# Computed gap between filled and empty levels and maximum shift of a host atom of point defects in crystals that contain chlorine

The gap between filled and empty levels and maximum shift of a host atom in the following table are calculated values. They were obtained with PBEsol in VASP 6.6.1 for 19 point defects in crystals that contain chlorine.

```
crystal      crystal structure                                                               defect  gap between filled and empty levels (eV)  max. shift of a host atom (Å)
LaCeCl6                    P-6                                    Kr interstitial, cell of 25 atoms                                      0.00                            0.3
K3BaSe2Cl               P4/mmm                                     K interstitial, cell of 29 atoms                                      0.00                            0.6
BiSeCl                    Pnma                                         Se vacancy, cell of 23 atoms                                      1.46                            0.4
Rb2AgMoCl6               Fm-3m                                         Rb vacancy, cell of 29 atoms                                      0.00                            0.1
Cs5Br2Cl3                 Cmmm                    Br-on-Cl antisite (site 2 of 2), cell of 30 atoms                                      4.69                            0.1
KCl                  rock salt                                          K vacancy, cell of 31 atoms                                      0.00                            0.1
CsCl                 CsCl type                                    Cl interstitial, cell of 33 atoms                                      0.61                            0.6
Sr2SbCl                   P3m1                                         Sb vacancy, cell of 35 atoms                                      0.17                            0.2
CrH12IN4Cl2               C2/m                                   N-on-Cl antisite, cell of 40 atoms                                      1.75                            0.4
LaTeCl                    Pnma                                         Cl vacancy, cell of 23 atoms                                      0.00                            0.2
CsNiCl3               P6_3/mmc                                    Cs interstitial, cell of 31 atoms                                      0.04                            1.2
Li2AgCl3                  Immm                                    Ag interstitial, cell of 31 atoms                                      0.00                            0.7
YClO                    P4/nmm                                    Li interstitial, cell of 25 atoms                                      0.00                            0.2
Li3ClO                   Pm-3m                                         Cl vacancy, cell of 39 atoms                                      0.34                            0.0
K4Na4AsPCl2                 Pm                                     P interstitial, cell of 25 atoms                                      0.05                            0.9
KCdCl3        cubic perovskite                                         Cd vacancy, cell of 39 atoms                                      0.00                            0.3
BaCl2                     Pnma                           Cl vacancy (3-fold site), cell of 23 atoms                                      0.49                            0.1
AlCl3                        –                                  Cl vacancy, sheet, cell of 31 atoms                                      1.15                            0.3
LiCl                      Immm  Cl vacancy, −2% biaxial strain in the (110) plane, cell of 31 atoms                                      1.09                            0.0
```

For these crystals, knowing the gap between filled and empty levels tells you little about the maximum shift of a host atom.